The table below gives the band gap, mean nearest-neighbour distance and formation energy for 17 crystals that contain barium, all of them calculated with PBEsol in VASP.

| crystal | structure | band gap (eV) | mean nearest-neighbour distance (Å) | formation energy (eV/atom) |
|---|---|---|---|---|
| BaCdCuPd | F-43m | 0.000 | 3.069 | -0.016 |
| Ba2Si3 | Imm2 | 0.000 | 2.744 | -0.322 |
| BaCuSb | P6_3/mmc | 0.000 | 2.924 | -0.708 |
| BaPdAs | P-6m2 | 0.000 | 2.803 | -0.948 |
| BaCaIN | Pmm2 | 0.000 | 2.576 | -1.061 |
| BaSnCl2O2 | P4mm | 0.000 | 2.523 | -1.688 |
| BaTiS3 | P6_3/mmc | 0.000 | 2.591 | -1.721 |
| Ba2LaTlCu2O7 | Pmm2 | 0.000 | 2.164 | -1.939 |
| BaCuTeF | P4/nmm | 0.858 | 2.636 | -1.955 |
| Ba3Fe2SeO5 | P4/mmm | 0.000 | 2.290 | -1.996 |
| BaGeO3 | P2_12_12_1 | 3.664 | 1.923 | -2.388 |
| Ba2ZrRuO6 | P4/mmm | 0.000 | 2.189 | -2.613 |
| Ba2NbVO6 | P4/mmm | 0.000 | 2.154 | -2.907 |
| BaCaZrNbO6 | Cm | 0.000 | 2.137 | -3.124 |
| BaSc2ZrO6 | I-42m | 2.993 | 2.140 | -3.284 |
| BaSrScTaO6 | P4_2/mmc | 3.055 | 2.174 | -3.292 |
| BaSrHfTiO6 | P4/nmm | 1.794 | 2.151 | -3.347 |

- Of the crystals in the table, BaCdCuPd has the highest formation energy, -0.016 eV/atom, and BaSrHfTiO6 has the lowest, -3.347 eV/atom.
- As a rule, though not without exception, a crystal with a higher formation energy also has a larger mean nearest-neighbour distance here.
- I find a departure from this tendency in BaGeO3 and BaSrScTaO6. The formation energy is -2.388 eV/atom for BaGeO3 and -3.292 eV/atom for BaSrScTaO6, so it is higher for BaGeO3, yet the mean nearest-neighbour distance of BaGeO3, 1.923 Å, is smaller than the 2.174 Å of BaSrScTaO6.